Results for films that contain bismuth: ionisation energy, electron affinity and band gap

We calculate the ionisation energy, electron affinity and band gap of 13 films that contain bismuth with HSE06@PBE, using GPAW, and collect the results in the table below. The structures come from a prior relaxation with r2SCAN.

| crystal | crystal structure | film | ionisation energy (eV) | electron affinity (eV) | band gap (eV) |
|---|---|---|---|---|---|
| NaBiS2(11-20) | R-3m | 12.2 Å | 5.269 | 2.90 | 2.4 |
| Na3BiO4(010) | P2/c | 13.4 Å | 6.100 | 3.55 | 2.5 |
| CdBiS2Br(010) | C2/m | 4.0 Å | 6.973 | 3.66 | 3.3 |
| BiSI(010) | Pnma | 6.2 Å | 6.135 | 3.80 | 2.3 |
| KMgBi(100) | P4/nmm | 7.3 Å | 3.881 | 3.04 | 0.8 |
| Li9Bi2Sb(001) | Immm | 7.0 Å | 4.395 | 3.37 | 1.0 |
| BiPO4(001) | Cmcm | 3.6 Å | 8.183 | 3.58 | 4.6 |
| NaBiF4(11-20) | R-3m | 8.0 Å | 7.566 | 1.75 | 5.8 |
| Bi2SeO2(101) | I4/mmm | 7.4 Å | 5.346 | 2.74 | 2.6 |
| NaBiF6(001) | Fm-3m | 8.6 Å | 11.915 | 6.50 | 5.4 |
| CaZnBiF(100) | P4/nmm | 8.4 Å | 2.920 | 2.37 | 0.6 |
| KBiS2(11-20) | R-3m | 4.2 Å | 5.004 | 1.90 | 3.1 |
| SrBi2O6(11-20) | P-31m | 8.4 Å | 8.249 | 5.95 | 2.3 |

Sorting by band gap, we find that the ionisation energy mostly rises along with it. A comparison of KBiS2(11-20) and SrBi2O6(11-20) runs against this tendency. KBiS2(11-20) has the larger band gap of the two (3.1 eV against 2.3 eV), while its ionisation energy (5.004 eV) is lower than that of SrBi2O6(11-20) (8.249 eV). For the 4 crystals that contain sodium, the mean ionisation energy is 7.712 eV, compared with 5.676 eV for the rest. The ionisation energy is highest for NaBiF6(001), at 11.915 eV, and lowest for CaZnBiF(100), at 2.920 eV.